**Calculated values of density, Poisson's ratio and mean nearest-neighbour distance for crystals that contain chlorine**

All values in the table below are results of calculations with PET-MAD-S 1.6+D3(BJ) in UPET 0.3.1. They give the density, Poisson's ratio and mean nearest-neighbour distance of 13 crystals that contain chlorine.

| crystal | density (g/cm³) | Poisson's ratio | mean nearest-neighbour distance (Å) |
|---|---|---|---|
| AuCl (P4_2/ncm) | 7.798 | 0.37 | 2.333 |
| CdHgCl4 (C2/m) | 4.988 | 0.35 | 2.651 |
| Ga2Te2ICl (P2/m) | 4.832 | 0.31 | 2.449 |
| La2Br5Cl (Pm) | 4.927 | 0.29 | 3.049 |
| Cd3Br2Cl4 (P-1) | 4.494 | 0.28 | 2.663 |
| Rb2Ca2BrCl5 (Cmmm) | 2.693 | 0.28 | 2.879 |
| Bi4S4Br3Cl (Pm) | 6.334 | 0.28 | 2.734 |
| Zr2Br7Cl (P1) | 4.082 | 0.27 | 2.534 |
| CaMgCl4 (C2/m) | 2.311 | 0.26 | 2.546 |
| ZrHfBr3Cl5 (P1) | 3.884 | 0.25 | 2.433 |
| MgCl2 (CdI2 type) | 2.400 | 0.25 | 2.497 |
| ZrHfBr4Cl4 (P2) | 4.054 | 0.24 | 2.463 |
| MgCl2 (R-3m) | 2.380 | 0.24 | 2.497 |

Of the crystals listed, 3 contain magnesium. Their mean Poisson's ratio is 0.25, while that of the others is 0.29. Crystals with a higher density tend to have a higher Poisson's ratio as well. Of ZrHfBr4Cl4 and CaMgCl4, it is ZrHfBr4Cl4 that has the higher density (4.054 g/cm³, against 2.311 g/cm³ for CaMgCl4). Its Poisson's ratio, however, is lower: 0.24 against 0.26.

Not all of these crystals are necessarily accessible in practice. Calculations of this kind do not settle the question, and some of the crystals exist only on paper.